**Density of states near the Fermi level, net spin moment per atom and degree of spin polarisation near the Fermi level for crystals of space group P4/mmm that contain oxygen**

The density of states near the Fermi level, net spin moment per atom and degree of spin polarisation near the Fermi level of 11 crystals of space group P4/mmm that contain oxygen in this table come from r2SCAN calculations in VASP. Before these calculations, each structure was relaxed with PBEsol. The mean atomic mass follows directly from the composition and was not calculated.

```
crystal	mean atomic mass (u)	DOS within 0.2 eV of the Fermi level (states/eV per atom)	net moment per atom (μB)	degree of spin polarisation (%)
Ba2TaRuO6	65.3	0.2	0.112	75.5
LaRu2BiO6	64.6	0.5	0.208	79.3
Sr2ZrOsO6	55.3	0.2	0.197	64.9
BaHfFe2O6	52.4	0.4	0.577	46.3
La2ScFeO6	47.5	0.2	0.430	16.6
ScFe2BiO6	46.2	0.5	0.634	56.6
La2NiSiO6	46.1	0.1	0.172	69.4
TiAl2BiO6	40.7	0.1	0.100	100.0
BaCaCr2O6	37.7	0.7	0.400	100.0
FeNiO2	36.6	0.6	1.500	100.0
YTiAl2O6	28.7	0.1	0.100	100.0
```

The density of states near the Fermi level and the net spin moment per atom tend to rise together: a higher density of states near the Fermi level mostly comes with a larger net spin moment per atom. BaCaCr2O6 does not fit this trend. Its density of states near the Fermi level is higher than that of ScFe2BiO6 (0.7 states/eV per atom against 0.5 states/eV per atom), yet its net spin moment per atom is smaller (0.400 μB against 0.634 μB). Split by whether they contain iron, the crystals give mean net spin moment per atom values of 0.785 μB (4 crystals) and 0.184 μB (the rest).